Crystals that contain titanium: maximum atomic spin moments

We calculate the maximum atomic spin moments of 12 crystals that contain titanium with r2SCAN, running VASP 6.6.1, and collect the results in this table. The calculations start from structures already relaxed with PBE. The mean atomic mass does not come from the calculations. It follows directly from the formula.

```
crystal             mean atomic mass (u)  max. spin moment of an atom (μB)
ZrTiCrN3 (Imm2)                    38.85                              2.81
TiNbV2O8 (C2/m)                    30.89                              1.42
TiCo2Mo (Heusler)                  65.42                              1.65
TiTa2NbO8 (Cmmm)                   52.56                              0.75
Ti3NbO8 (C222)                     30.37                              0.24
TiNbPb2O6 (P4/mmm)                 65.12                              0.40
LiTiFeO4 (Imm2)                    24.95                              3.97
TiMn2BiO6 (R3)                     46.27                              4.44
ZrTiNbO6 (P3m1)                    36.44                              0.51
Sr2TiRuO6 (P4/mmm)                 42.02                              1.45
Ti2NbVS8 (Pmmm)                    41.34                              1.41
TiCu (CsCl type)                   55.71                              0.72
```

TiMn2BiO6 has the largest maximum atomic spin moment in the table, at 4.44 μB, and Ti3NbO8 has the smallest, at 0.24 μB. Across these crystals, the mean atomic mass and the maximum atomic spin moment do not relate in any obvious pattern.